For 7 point defects in crystals that contain gallium, the distance to the site's neighbours and change in volume per atom were obtained from PBE calculations carried out with the unnamed code, and the results are collected in the following table.

```
crystal     crystal structure                                                               defect  mean distance to neighbours (Å)  change in volume (%)
AlGa2N3                    R3                                           Si-doped, cell of 48 atoms                            1.804                   0.1
GaAlN2                   P3m1                       25% Mn, +2% biaxial strain in the (0001) plane                            1.982                   0.9
GaP                  wurtzite                                           Ru-doped, cell of 36 atoms                            2.278                  -0.5
GaAs              zinc blende                                           Ge-doped, cell of 32 atoms                            2.451                   0.1
Ga2In2AsP3               Cmm2                                            S-doped, cell of 32 atoms                            2.575                   0.4
GaCuTe2                 I-42d  Cd-doped, +1.6% biaxial strain in the (001) plane, cell of 32 atoms                            2.836                   2.2
GaInTe2                P4/mmm                                                               25% Pb                            3.151                   2.3
```

Among the crystals in the table, GaInTe2 with 25% Pb has the largest distance to the site's neighbours, at 3.151 Å, while Si-doped AlGa2N3 has the smallest, at 1.804 Å. As a rule, those crystals whose change in volume per atom is larger also have a distance to the site's neighbours that is larger. Not every crystal fits. GaAlN2 with 25% Mn has a larger change in volume per atom than Ge-doped GaAs (0.9 % against 0.1 %), but a smaller distance to the site's neighbours (1.982 Å against 2.451 Å).